This table collects density of states near the Fermi level and distance to the site's neighbours for 11 point defects in crystals that contain tungsten, all obtained from r2SCAN calculations in VASP 6.6.1.

```
crystal    crystal structure                      defect  DOS within 0.4 eV of the Fermi level (states/eV per atom)  mean distance to neighbours (Å)
NbAl10W                 P312  Cd-doped, cell of 48 atoms                                                      0.379                           2.8637
TiAl6W                  C2/m  Cd-doped, cell of 24 atoms                                                      0.260                           2.8317
TaWMo2Si8               Pmmm                    12.5% In                                                      0.286                           2.7824
W                        bcc                    3.12% Nb                                                      0.394                           2.7648
TaNb2Ru2W               P4mm   V-doped, cell of 24 atoms                                                      0.876                           2.7296
TaW3Si8               P4/mmm  Mo-doped, cell of 24 atoms                                                      0.212                           2.6345
WSiC2                 P6_3mc                      25% Bi                                                      0.299                           2.5192
WMo3C4              P6_3/mmc   O-doped, cell of 32 atoms                                                      0.289                           2.2631
TaW2MoN4                Amm2                       25% C                                                      0.354                           2.2001
W2MoN3                    Cm   V-doped, cell of 36 atoms                                                      0.512                           2.1585
WB2                 P6_3/mmc                     4.17% N                                                      0.373                           1.6049
```

The distance to the site's neighbours does not follow the density of states near the Fermi level in any clear way here. The density of states near the Fermi level of Cd-doped NbAl10W, 0.379 states/eV per atom, is close to that of WB2 with 4.17% N, 0.373 states/eV per atom. Their distances to the site's neighbours differ clearly: 2.8637 Å against 1.6049 Å. The distance to the site's neighbours is largest for Cd-doped NbAl10W, at 2.8637 Å, and smallest for WB2 with 4.17% N, at 1.6049 Å.